A comparison of crystals that contain aluminium by refractive index at 589 nm and volume per atom

The table below lists the refractive index at 589 nm and volume per atom of 8 crystals that contain aluminium, all of which I calculated with PBEsol in GPAW.

| crystal | structure | refractive index at 589 nm | volume per atom (Å³) |
|---|---|---|---|
| AlInTe2 | Pnma | 3.4 | 30.1 |
| AlCuS2 | R3m | 3.1 | 18.3 |
| AlCuS2 | I-42d | 3.0 | 18.2 |
| ScAl2Ag3O6 | C2/m | 2.8 | 11.8 |
| Hf3NbAl12 | Im-3m | 2.7 | 16.5 |
| AlAgO2 | R-3m | 2.7 | 11.0 |
| LaAlO3 | cubic perovskite | 2.3 | 10.8 |
| AlN | wurtzite | 2.2 | 10.5 |

The refractive index at 589 nm ranges from 2.2 for AlN to 3.4 for AlInTe2. In general I found that a higher refractive index at 589 nm goes together with a larger volume per atom, but not in every case. I noticed at least one case that does not fit. With 2.8, the refractive index at 589 nm of ScAl2Ag3O6 is higher than the 2.7 of Hf3NbAl12, but the volume per atom of ScAl2Ag3O6 is smaller, at 11.8 Å³ against 16.5 Å³.